Crystals that contain iodine: calculated formation energy, volume per atom and band gap

This entry collects formation energy, volume per atom and band gap for 12 crystals that contain iodine. The values come from PBE calculations carried out in the unnamed code. The mean atomic mass is not a calculated result but follows directly from the formula.

```
crystal     structure  formation energy (eV/atom)  mean atomic mass (u)  volume per atom (Å³)  band gap (eV)
ZnNiIN            R3m                       0.454                    66                  17.8          0.000
ZnCdIN            R3m                       0.239                    80                  19.8          0.000
Pr2Co2I      P6_3/mmc                      −0.643                   105                  24.6          0.000
Na3SI           Pm-3m                      −1.162                    46                  30.2          2.492
Na3SI             R3m                      −1.162                    46                  30.2          2.492
NaHg2SI        P4/mmm                      −0.451                   117                  31.7          0.000
Na3AuI4          R-3m                      −0.976                    97                  33.0          1.435
K2MnPI           Ima2                      −0.572                    58                  34.5          0.344
Cs2SnI3Br3       Fmm2                      −1.200                   112                  44.5          0.579
CsRbHgPdI6   P4_2/mmc                      −0.888                   129                  44.6          0.956
Cs2RbSn3I9      P-3m1                      −1.056                   123                  49.4          0.464
K2SnPbI6       P4/mmm                      −0.984                   117                  50.6          0.822
```

- The 4 crystals that contain sodium have a mean band gap of 1.605 eV. For the remainder the mean is 0.396 eV.
- Crystals with a higher formation energy generally have a smaller band gap, though not without exception.
- Na3AuI4 and Cs2SnI3Br3 run against this trend. The formation energy of Na3AuI4 is higher (−0.976 eV/atom versus −1.200 eV/atom), while its band gap is larger (1.435 eV versus 0.579 eV).